## Elastic constant C33, shear modulus and volume per atom of crystals that contain sulfur

This table gathers calculated elastic constant C33, shear modulus and volume per atom for 16 crystals that contain sulfur. The calculations were done in VASP 6.6.1 with PBE.

```json
[
  {"crystal": "CdS (wurtzite)", "C33 (GPa)": 87, "shear modulus (GPa)": 17.2, "volume per atom (Å³)": 26.110},
  {"crystal": "Zn2Be2SeS3 (P3m1)", "C33 (GPa)": 166, "shear modulus (GPa)": 38.8, "volume per atom (Å³)": 18.101},
  {"crystal": "MgHgS2 (P4/mmm)", "C33 (GPa)": 100, "shear modulus (GPa)": 27.6, "volume per atom (Å³)": 20.054},
  {"crystal": "Cd3Te2S (I-4m2)", "C33 (GPa)": 50, "shear modulus (GPa)": 14.0, "volume per atom (Å³)": 32.591},
  {"crystal": "Ca3Se2S (P-6m2)", "C33 (GPa)": 112, "shear modulus (GPa)": 30.1, "volume per atom (Å³)": 25.686},
  {"crystal": "PdS (P4_2/m)", "C33 (GPa)": 181, "shear modulus (GPa)": 32.3, "volume per atom (Å³)": 17.647},
  {"crystal": "CaZn6CdS8 (P-42m)", "C33 (GPa)": 81, "shear modulus (GPa)": 21.5, "volume per atom (Å³)": 22.114},
  {"crystal": "Cd3Hg2Se2S3 (R3m)", "C33 (GPa)": 80, "shear modulus (GPa)": 15.5, "volume per atom (Å³)": 27.927},
  {"crystal": "Mg2ZnCdS4 (P3m1)", "C33 (GPa)": 97, "shear modulus (GPa)": 20.4, "volume per atom (Å³)": 23.061},
  {"crystal": "Zn2Cd4TeS5 (P3m1)", "C33 (GPa)": 94, "shear modulus (GPa)": 19.6, "volume per atom (Å³)": 25.616},
  {"crystal": "CdHg4S5 (I-4m2)", "C33 (GPa)": 62, "shear modulus (GPa)": 15.9, "volume per atom (Å³)": 26.840},
  {"crystal": "PdS (P4_2/mmc)", "C33 (GPa)": 217, "shear modulus (GPa)": 21.1, "volume per atom (Å³)": 19.259},
  {"crystal": "ZnBeS2 (I-42d)", "C33 (GPa)": 118, "shear modulus (GPa)": 46.8, "volume per atom (Å³)": 17.102},
  {"crystal": "ZnHgS2 (P6_3mc)", "C33 (GPa)": 111, "shear modulus (GPa)": 21.8, "volume per atom (Å³)": 23.409},
  {"crystal": "MnS (R-3m)", "C33 (GPa)": 125, "shear modulus (GPa)": 41.7, "volume per atom (Å³)": 16.884},
  {"crystal": "Hf2SN2 (P6_3/mmc)", "C33 (GPa)": 267, "shear modulus (GPa)": 73.4, "volume per atom (Å³)": 14.287}
]
```

- The highest shear modulus belongs to Hf2SN2 (73.4 GPa). The lowest shear modulus belongs to Cd3Te2S (14.0 GPa).
- The shear modulus and the volume per atom mostly move in opposite directions here.
- The tendency does not hold everywhere. Compare Ca3Se2S and PdS (P4_2/mmc): the shear modulus is 30.1 GPa for Ca3Se2S and 21.1 GPa for PdS (P4_2/mmc), while the volume per atom is 25.686 Å³ for Ca3Se2S and 19.259 Å³ for PdS (P4_2/mmc), so the volume per atom of Ca3Se2S is larger.